SevenNet 0.13.0 was used with SevenNet-l3i5+D3(BJ) to calculate the mean nearest-neighbour distance and energy above the bulk of 12 sheets that contain sulfur. The table gives the results.

| crystal | form | mean nearest-neighbour distance (Å) | energy above the bulk (J/m²) |
|---|---|---|---|
| GaBiCS | single layer | 2.1830 | 0.36 |
| LuNbS6 | single layer | 2.3170 | 0.42 |
| Ga3SeS2 | single layer | 2.3636 | 0.30 |
| WMo2S6 | single layer | 2.4067 | 0.54 |
| WMoSe2S2 | 2 layers | 2.4519 | 0.57 |
| PtSn2Se5S | 2 layers | 2.5323 | 0.41 |
| ZrS2 | 3 layers | 2.5665 | 0.41 |
| ZrSn3S8 | single layer | 2.5750 | 0.35 |
| SnS2 | single layer | 2.5818 | 0.33 |
| Bi2Sb2Te2SeS3 | 2 layers | 2.7116 | 0.45 |
| Sb2Te2S | 2 layers | 2.9019 | 0.47 |
| Bi2TeSeS | single layer | 2.9457 | 0.42 |

Sorting by the energy above the bulk does not sort the mean nearest-neighbour distance in any clear way. Of the crystals listed, 3 contain tin. Their energy above the bulk averages 0.36 J/m², against 0.44 J/m² for the others. The energy above the bulk ranges from 0.30 J/m² for Ga3SeS2 to 0.57 J/m² for WMoSe2S2.